### Volume per atom and maximum zone-centre phonon frequency without LO shift for a set of crystals that contain lanthanum

We calculated the volume per atom and maximum zone-centre phonon frequency without LO shift of 11 crystals that contain lanthanum with PBE, using VASP 6.6.1. The results are given in the table.

```
crystal,volume per atom (Å³),"max. phonon at Γ, no LO shift (cm⁻¹)"
La3Pb (Cu3Au type),32.97,100.28
NaLaSbI (P4/mmm),35.07,116.24
LaSb (rock salt),35.06,117.45
LaMgAg2 (Heusler),23.96,165.62
LaPd3Se4 (Pm-3n),22.56,224.32
Li2LaAl (Heusler),21.29,322.60
LaCuSeO (P4/nmm),18.37,422.50
CaLa2TiO6 (R-3),13.95,654.50
LaLuSO2 (P3m1),21.93,673.07
LaYAl2O6 (R32),10.79,727.55
LaNbO4 (I4_1/a),14.40,782.80
```

The volume per atom tends to be smaller in crystals whose maximum zone-centre phonon frequency without LO shift is higher. Compare LaLuSO2 and LaCuSeO. The maximum zone-centre phonon frequency without LO shift is 673.07 cm⁻¹ for LaLuSO2 and 422.50 cm⁻¹ for LaCuSeO. The volume per atom of LaLuSO2, 21.93 Å³, is nevertheless larger than that of LaCuSeO, 18.37 Å³.

The maximum zone-centre phonon frequency without LO shift is highest for LaNbO4 and lowest for La3Pb. For the 5 crystals that contain oxygen, the mean maximum zone-centre phonon frequency without LO shift is 652.08 cm⁻¹, against 174.42 cm⁻¹ for the rest.